### Crystals of space group P3m1 that contain oxygen: mean nearest-neighbour distance, minimum optical phonon frequency and formation energy

The values of mean nearest-neighbour distance, minimum optical phonon frequency and formation energy in the table come from MACE-MPA-0 calculations in MACE 0.3.16 on 9 crystals of space group P3m1 that contain oxygen. The mean atomic mass does not come from the calculations but follows from the formula.

```
crystal     mean nearest-neighbour distance (Å)  mean atomic mass (u)  min. optical phonon at Γ (cm⁻¹)  formation energy (eV/atom)
LaY2ScO6                                 2.2748                 45.77                             61.8                     −3.5531
La2Y2Sc2O9                               2.2528                 45.97                             36.6                     −3.5227
Sn3CO8                                   1.6884                 41.34                           −184.8                     −1.1229
Zn2HgO3                                  2.0374                 63.22                             24.9                     −1.1003
ZrNbSnO6                                 2.1561                 44.31                             74.3                     −2.5182
MgCd3O4                                  2.1338                 53.19                             39.4                     −1.5143
LaGdSO2                                  2.4703                 72.04                             97.8                     −3.2638
LaY2TiO6                                 2.2347                 46.06                           −116.1                     −3.3291
LaYIn2O6                                 2.2899                 55.35                             49.2                     −2.5517
```

The formation energy reaches its maximum for Zn2HgO3 (−1.1003 eV/atom) and its minimum for LaY2ScO6 (−3.5531 eV/atom). A larger mean nearest-neighbour distance tends to go with a lower formation energy in this set. One exception involves LaGdSO2 and LaY2ScO6. The mean nearest-neighbour distance of LaGdSO2 is larger (2.4703 Å against 2.2748 Å), but its formation energy is higher (−3.2638 eV/atom against −3.5531 eV/atom). A mean nearest-neighbour distance of 2.2748 Å for LaY2ScO6 and 2.2899 Å for LaYIn2O6 puts the two close together, but the formation energy sets them apart: −3.5531 eV/atom against −2.5517 eV/atom. The mean formation energy reaches −3.2441 eV/atom among the 5 crystals that contain lanthanum and −1.5639 eV/atom among the rest.

In the table of phonon frequencies, a negative value represents an imaginary frequency. A structure with such a frequency is not stable in this form.